For 8 crystals of space group P4/mmm I ran PBE calculations in VASP to get the density of states near the Fermi level, formation energy and mean nearest-neighbour distance. The values are in the table. Unlike the other columns, the mean atomic mass is not computed but read off the formula.

| crystal | DOS within 0.2 eV of the Fermi level (states/eV per atom) | formation energy (eV/atom) | mean nearest-neighbour distance (Å) | mean atomic mass (u) |
|---|---|---|---|---|
| Cu6SnSb | 0.291 | 0.06 | 2.7476 | 77.7 |
| Ni4CuAgSn2 | 0.597 | -0.09 | 2.6162 | 80.5 |
| ZnGeTe2 | 0.252 | -0.13 | 2.9346 | 98.3 |
| ZnInPt6 | 0.854 | -0.33 | 2.7906 | 168.8 |
| Al4CuIr | 0.416 | -0.36 | 2.5597 | 60.6 |
| Ti3Al5 | 0.673 | -0.40 | 2.7700 | 34.8 |
| GaPt5P | 0.161 | -0.46 | 2.5462 | 153.7 |
| Rb2CdSnBr6 | 0.009 | -1.28 | 3.0305 | 88.1 |

The mean atomic mass does not follow the mean nearest-neighbour distance in any obvious way here. I get the smallest mean nearest-neighbour distance for GaPt5P (2.5462 Å) and the largest mean nearest-neighbour distance for Rb2CdSnBr6 (3.0305 Å).